Calculated work function, mean nearest-neighbour distance, density of states near the Fermi level and surface energy for films with (100) faces

The table lists the work function, mean nearest-neighbour distance, density of states near the Fermi level and surface energy of 9 films with (100) faces, calculated with r2SCAN in the unnamed code.

\begin{tabular}{lrrrrrr}
\hline
crystal & crystal structure & film & work function (eV) & mean nearest-neighbour distance (Å) & DOS within 0.2 eV of the Fermi level (states/eV per atom) & surface energy (J/m²) \\
\hline
La4InTe3(100) & I4/mmm & 12.8 Å & 3.1 & 3.19 & 0.411 & 0.52 \\
LaNiBP(100) & P4/nmm & 8.1 Å & 3.5 & 2.15 & 0.371 & 1.20 \\
LaRhSi3(100) & I4mm & 12.7 Å & 3.9 & 2.52 & 0.347 & 1.21 \\
ThGaSi(100) & I-4m2 & 6.2 Å & 3.8 & 2.65 & 0.519 & 1.26 \\
Al2NiPt(100) & I4/mmm & 6.2 Å & 4.9 & 2.50 & 0.395 & 1.49 \\
NbWO4(100) & Cmmm & 10.5 Å & 4.6 & 1.96 & 0.454 & 1.72 \\
NbSiAs(100) & P4/nmm & 5.2 Å & 4.6 & 2.58 & 0.682 & 2.06 \\
NiSi(100) & Pnma & 10.4 Å & 4.9 & 2.26 & 0.348 & 2.33 \\
Ni2B(100) & I4/mcm & 9.8 Å & 4.4 & 2.03 & 0.679 & 2.97 \\
\hline
\end{tabular}

Splitting the table, the 3 crystals that contain lanthanum give a mean work function of 3.5 eV and the remaining ones 4.5 eV. A larger work function mostly goes with a higher surface energy in this table. Against this tendency, Al2NiPt(100) has a larger work function than Ni2B(100) (4.9 eV against 4.4 eV) and still a lower surface energy (1.49 J/m² against 2.97 J/m²).